I calculated the lattice parameter b, formation energy and lattice parameter a for 12 crystals of space group Aem2 that contain arsenic with PBEsol, using VASP, and list the results below. I did not calculate the mean atomic mass. It follows from the chemical formula.

```
crystal	b (Å)	formation energy (eV/atom)	mean atomic mass (u)	a (Å)
Ga4As2PN	7.537	-0.306	59.21	7.54
MgGa2SiAs4	7.977	-0.260	61.44	8.03
Al2Ga2SbAs2P	8.110	-0.305	62.00	8.11
Zn2GeSnAs4	8.154	-0.107	77.72	8.13
CuAg2AsSe4	8.817	-0.014	83.76	8.17
AlIn3AsP3	8.229	-0.279	67.41	8.25
CdSiAs2	8.201	-0.052	72.58	8.28
CdGeAs2	8.352	-0.020	83.72	8.37
Cd2SiSnAs4	8.455	-0.066	83.91	8.47
MgIn2SnAs4	8.571	-0.222	84.04	8.58
CdSnAs2	8.641	-0.063	95.24	8.62
CdPbAs2	8.766	0.089	117.36	8.75
```

I find the largest value of lattice parameter a for CdPbAs2, 8.75 Å, and the smallest for Ga4As2PN, 7.54 Å. On the whole, the lattice parameter a rises with the mean atomic mass, though not for every pair.

The tendency does not hold for Zn2GeSnAs4 and AlIn3AsP3. Although Zn2GeSnAs4 has the higher mean atomic mass, 77.72 u compared with 67.41 u, its lattice parameter a of 8.13 Å is smaller than the 8.25 Å of AlIn3AsP3. Another case I noted: the mean atomic mass of CuAg2AsSe4 is higher than that of CdSiAs2 (83.76 u and 72.58 u), while its lattice parameter a, at 8.17 Å, is smaller than the 8.28 Å I obtained for CdSiAs2. Taking only the 3 crystals that contain gallium, the mean lattice parameter a is 7.89 Å, compared with 8.40 Å for all other entries.